Crystals of space group Fmm2 that contain sulfur: calculated band gap, mean nearest-neighbour distance and lattice parameter b

The table below summarises the band gap, mean nearest-neighbour distance and lattice parameter b of 14 crystals of space group Fmm2 that contain sulfur. All values were obtained from PBEsol calculations performed in the unnamed code.

```
crystal	band gap (eV)	mean nearest-neighbour distance (Å)	b (Å)
FeCu2SnS4	0.0	2.2760	7.6100
Pb2SeS3	0.0	2.4521	8.7124
CdCu2SnTe2S2	0.0	2.4227	8.2782
CdCu2SiSe2S2	0.7	2.2714	7.8541
Sn2Se3S	0.0	2.5594	8.8417
Mg2ZnHgTe2S2	0.9	2.4840	8.6164
Cu2HgSiSe2S2	0.3	2.2781	7.8838
MgCu2SiSe2S2	1.2	2.2573	7.8051
Si2Se3S	0.0	2.4314	8.2882
Cs2Pt3Se2S2	1.4	2.6760	11.0893
Zr2HfSnS2O6	1.9	2.0777	7.5238
Ge2Se3S	0.0	2.4662	8.5445
ZnCu2SnSe2S2	0.0	2.3312	7.8262
Pb2Se3S	0.0	2.5773	8.9065
```

Of the crystals considered, Cs2Pt3Se2S2 has the largest lattice parameter b, at 11.0893 Å, whereas Zr2HfSnS2O6 has the smallest, at 7.5238 Å. A larger mean nearest-neighbour distance is, for the most part, accompanied by a larger lattice parameter b. One exception is FeCu2SnS4 relative to CdCu2SiSe2S2. The mean nearest-neighbour distance is 2.2760 Å for FeCu2SnS4 and 2.2714 Å for CdCu2SiSe2S2, but the lattice parameter b of FeCu2SnS4, 7.6100 Å, is smaller than the 7.8541 Å of CdCu2SiSe2S2. The series Si2Se3S 8.2882 Å, Ge2Se3S 8.5445 Å, Sn2Se3S 8.8417 Å, Pb2Se3S 8.9065 Å differs only in one element, taken from successive rows of the same group, and shows a steady increase in the lattice parameter b. Among the 6 crystals that contain copper, the mean lattice parameter b is 7.8762 Å. The remaining crystals have a mean of 8.8154 Å.